### Refractive index, static permittivity and lattice parameter a of crystals of space group I-42m that contain sulfur

The following table gives calculated values for the refractive index, static permittivity and lattice parameter a of 13 crystals of space group I-42m that contain sulfur. All values come from r2SCAN calculations performed in the unnamed plane-wave code.

| crystal | long-wavelength refractive index | static relative permittivity | a (Å) |
|---|---|---|---|
| ScGaCu2S4 | 2.71 | 10.29 | 5.493 |
| HfZnCu2S4 | 2.73 | 10.06 | 5.451 |
| SrLi2SnS4 | 2.16 | 9.92 | 6.691 |
| Sc2CuAgS4 | 2.60 | 9.77 | 5.763 |
| GaCd2AgS4 | 2.41 | 9.14 | 5.828 |
| ZnCd3S4 | 2.35 | 9.07 | 5.758 |
| Zn2GaCuS4 | 2.51 | 9.02 | 5.357 |
| AlGaCu2S4 | 2.57 | 8.84 | 5.249 |
| Zn2AlAgS4 | 2.33 | 8.27 | 5.538 |
| MgCd3S4 | 2.22 | 8.23 | 5.823 |
| Al2CuAgS4 | 2.38 | 7.78 | 5.307 |
| KMg2GaS4 | 2.04 | 7.63 | 6.477 |
| Ca2AlAgS4 | 2.06 | 7.13 | 6.018 |

A larger lattice parameter a is usually accompanied by a lower refractive index in this table. Not every crystal fits. Sc2CuAgS4 has a larger lattice parameter a than Al2CuAgS4 (5.763 Å against 5.307 Å), but a higher refractive index (2.60 against 2.38).

HfZnCu2S4 and AlGaCu2S4 also run against the tendency: the lattice parameter a is larger for HfZnCu2S4, at 5.451 Å compared with 5.249 Å, while the refractive index of HfZnCu2S4, 2.73, is higher than that of AlGaCu2S4, 2.57. At the upper end of the range of lattice parameters a stands SrLi2SnS4 with 6.691 Å, and at the lower end AlGaCu2S4 with 5.249 Å.